Results for crystals that contain antimony: elastic constant C33 and maximum zone-centre phonon frequency without LO shift

For 12 crystals that contain antimony, the elastic constant C33 and maximum zone-centre phonon frequency without LO shift were calculated with PET-OMAD-S using UPET. The results are given in the table below. The mean atomic mass column was determined from the composition alone and did not depend on the calculations.

```
crystal             C33 (GPa)  max. phonon at Γ, no LO shift (cm⁻¹)  mean atomic mass (u)
KPbSb (P4/nmm)           25.2                                107.24                 122.7
CdPbSbP (R3m)            60.7                                262.57                 118.1
Ga2InBiSb2 (P3m1)        82.7                                202.45                 117.8
GaIn2SbAs2 (I-4m2)       70.6                                226.64                  95.2
Ga2SbAs (P-4m2)          82.9                                236.78                  84.0
Al5Sb4As (P4/mmm)        78.7                                221.62                  69.7
Ga5SbAs2P2 (R3m)        131.7                                355.07                  68.2
InBSbN (R3m)            201.1                                897.23                  65.3
Ti5AlSb2 (I4/mcm)       194.9                                446.36                  63.7
CuSbS2 (R-3m)           121.7                                266.80                  62.4
Al3SbAs2 (P3m1)         121.4                                354.10                  58.8
Al5SbAs2P2 (I-4m2)      101.9                                418.17                  46.8
```

- The elastic constant C33 ranged from 25.2 GPa for KPbSb to 201.1 GPa for InBSbN.
- A tendency was seen for the elastic constant C33 to be higher in crystals with a higher maximum zone-centre phonon frequency without LO shift.
- Compared with Ga2InBiSb2, CdPbSbP had a higher maximum zone-centre phonon frequency without LO shift (262.57 cm⁻¹ against 202.45 cm⁻¹) but a lower elastic constant C33 (60.7 GPa against 82.7 GPa), contrary to the trend.